We calculated the density of states near the Fermi level and Fermi velocity of 9 crystals that contain molybdenum with RPBE, using VASP 6.6.1. The results are shown in the table below. These calculations did not relax the structures themselves. The structures had already been relaxed with PBE. The column with the mean atomic mass is different from the others, because it depends only on the formula and not on any calculation.

<table>
<tr><th>crystal</th><th>structure</th><th>DOS within 0.2 eV of the Fermi level (states/eV per atom)</th><th>mean atomic mass (u)</th><th>mean Fermi velocity (×10⁵ m/s)</th></tr>
<tr><td>TiMoN2</td><td>P3m1</td><td>0.444</td><td>42.96</td><td>2.432</td></tr>
<tr><td>Zn2CoMo</td><td>P4/mmm</td><td>1.006</td><td>71.41</td><td>2.664</td></tr>
<tr><td>MoSiC2</td><td>R3m</td><td>0.398</td><td>37.01</td><td>3.013</td></tr>
<tr><td>WMoN2</td><td>P3m1</td><td>0.655</td><td>76.95</td><td>3.139</td></tr>
<tr><td>ReMo</td><td>P3m1</td><td>1.123</td><td>141.08</td><td>3.721</td></tr>
<tr><td>TiMo</td><td>Cmmm</td><td>1.227</td><td>71.91</td><td>4.327</td></tr>
<tr><td>ZrMoN2</td><td>P-6m2</td><td>0.427</td><td>53.80</td><td>4.383</td></tr>
<tr><td>HfMoN2</td><td>P-6m2</td><td>0.450</td><td>75.61</td><td>4.389</td></tr>
<tr><td>MoP</td><td>WC type</td><td>0.404</td><td>63.46</td><td>6.029</td></tr>
</table>

The mean atomic mass and the density of states near the Fermi level tend to go together here. In most cases, a crystal whose mean atomic mass is higher also has a density of states near the Fermi level that is higher, although there can be exceptions. One exception is given by WMoN2 and TiMo, with values of mean atomic mass of 76.95 u and 71.91 u and values of density of states near the Fermi level of 0.655 states/eV per atom and 1.227 states/eV per atom. Here the crystal with the higher mean atomic mass, WMoN2, has the lower density of states near the Fermi level. It helps to compare groups. Among the 4 crystals that contain nitrogen, the density of states near the Fermi level averages 0.494 states/eV per atom, whereas the remaining crystals average 0.832 states/eV per atom. Among these crystals, the density of states near the Fermi level is highest for TiMo, where it reaches 1.227 states/eV per atom. It is lowest for MoSiC2, at 0.398 states/eV per atom.